Table of density and Debye temperature: crystals of space group R3 that contain nickel

The table below lists the density and Debye temperature of 10 crystals of space group R3 that contain nickel. I calculated all values with PET-OMat-S in UPET.

```
crystal,density (g/cm³),elastic Debye temperature (K)
Al2CoNiO6,4.91,749.2
Ti2FeNiO6,4.78,548.9
Al5In4Ni6,6.67,412.4
In6NiCu2Ag3Au3,9.91,154.9
Al9Co4Ni2,4.81,550.2
Ni3SeS,6.71,362.9
In6Ni2CuAg3Au3,9.99,164.7
FeNi2TeO6,5.98,519.6
Ti2CoNiO6,4.91,590.0
Al2In7Ni6,7.76,323.6
```

- The Debye temperature and the density tend to move in opposite directions: where the Debye temperature is higher, the density is mostly lower.
- I note an exception in Al2CoNiO6 and Ti2FeNiO6: Al2CoNiO6 has the higher Debye temperature (749.2 K, against 548.9 K for Ti2FeNiO6), while its density of 4.91 g/cm³ is higher than the 4.78 g/cm³ of Ti2FeNiO6.
- The mean density is 8.58 g/cm³ among the 4 crystals that contain indium and 5.35 g/cm³ among the others.
- I find the highest density for In6Ni2CuAg3Au3 (9.99 g/cm³) and the lowest for Ti2FeNiO6 (4.78 g/cm³).